This table holds the density, effective hole mass, effective electron mass and band gap of 15 crystals of space group Cm that contain sulfur. The numbers come from LDA calculations run in SIESTA.

```json
[
  {"crystal": "Mg2ZnCdS4", "density (g/cm³)": 3.363, "hole mass (mₑ)": 0.5, "electron mass (mₑ)": 0.19, "band gap (eV)": 2.2},
  {"crystal": "Cd4TeS3", "density (g/cm³)": 5.314, "hole mass (mₑ)": 0.2, "electron mass (mₑ)": 0.09, "band gap (eV)": 0.4},
  {"crystal": "Zr2Si2SO7", "density (g/cm³)": 4.479, "hole mass (mₑ)": 1.5, "electron mass (mₑ)": 1.65, "band gap (eV)": 2.7},
  {"crystal": "Zn2SeS", "density (g/cm³)": 4.882, "hole mass (mₑ)": 0.3, "electron mass (mₑ)": 0.13, "band gap (eV)": 1.8},
  {"crystal": "Ga3In3Se4S2", "density (g/cm³)": 5.205, "hole mass (mₑ)": 0.2, "electron mass (mₑ)": 0.09, "band gap (eV)": 0.5},
  {"crystal": "ZnPb3Se2S2", "density (g/cm³)": 6.257, "hole mass (mₑ)": 0.6, "electron mass (mₑ)": 0.32, "band gap (eV)": 0.6},
  {"crystal": "Si2Sn2SO7", "density (g/cm³)": 4.905, "hole mass (mₑ)": 0.9, "electron mass (mₑ)": 0.29, "band gap (eV)": 0.5},
  {"crystal": "CdZnS2", "density (g/cm³)": 4.701, "hole mass (mₑ)": 0.3, "electron mass (mₑ)": 0.15, "band gap (eV)": 1.6},
  {"crystal": "ZrSi2SnSO7", "density (g/cm³)": 4.607, "hole mass (mₑ)": 1.2, "electron mass (mₑ)": 0.54, "band gap (eV)": 1.5},
  {"crystal": "Mg3Zn3Se5S", "density (g/cm³)": 4.116, "hole mass (mₑ)": 0.4, "electron mass (mₑ)": 0.14, "band gap (eV)": 1.8},
  {"crystal": "In3Se2S", "density (g/cm³)": 5.430, "hole mass (mₑ)": 0.1, "electron mass (mₑ)": 0.07, "band gap (eV)": 0.3},
  {"crystal": "Cd6Te4SeS", "density (g/cm³)": 5.821, "hole mass (mₑ)": 0.1, "electron mass (mₑ)": 0.05, "band gap (eV)": 0.3},
  {"crystal": "CaCu2SnSe3S", "density (g/cm³)": 4.791, "hole mass (mₑ)": 0.6, "electron mass (mₑ)": 0.13, "band gap (eV)": 0.5},
  {"crystal": "AlGaS3", "density (g/cm³)": 3.465, "hole mass (mₑ)": 0.9, "electron mass (mₑ)": 0.52, "band gap (eV)": 1.2},
  {"crystal": "GaInSeS", "density (g/cm³)": 5.482, "hole mass (mₑ)": 0.3, "electron mass (mₑ)": 0.20, "band gap (eV)": 0.9}
]
```

Crystals with a higher density tend to have a smaller band gap. Take ZnPb3Se2S2 and Cd4TeS3. The density of ZnPb3Se2S2 is higher (6.257 g/cm³ vs. 5.314 g/cm³), but its band gap is larger (0.6 eV vs. 0.4 eV). This goes against the trend. Likewise, Zn2SeS does not follow the trend when set against AlGaS3. Its density is higher (4.882 g/cm³ versus 3.465 g/cm³). But its band gap is larger (1.8 eV versus 1.2 eV). Of the crystals listed, 8 contain selenium. Their density averages 5.248 g/cm³, against 4.405 g/cm³ for the others. Compare Zn2SeS and Si2Sn2SO7. The density is nearly equal (4.882 g/cm³ and 4.905 g/cm³). The band gap, however, is 1.8 eV and 0.5 eV.

Band gaps from LDA are usually smaller than measured ones.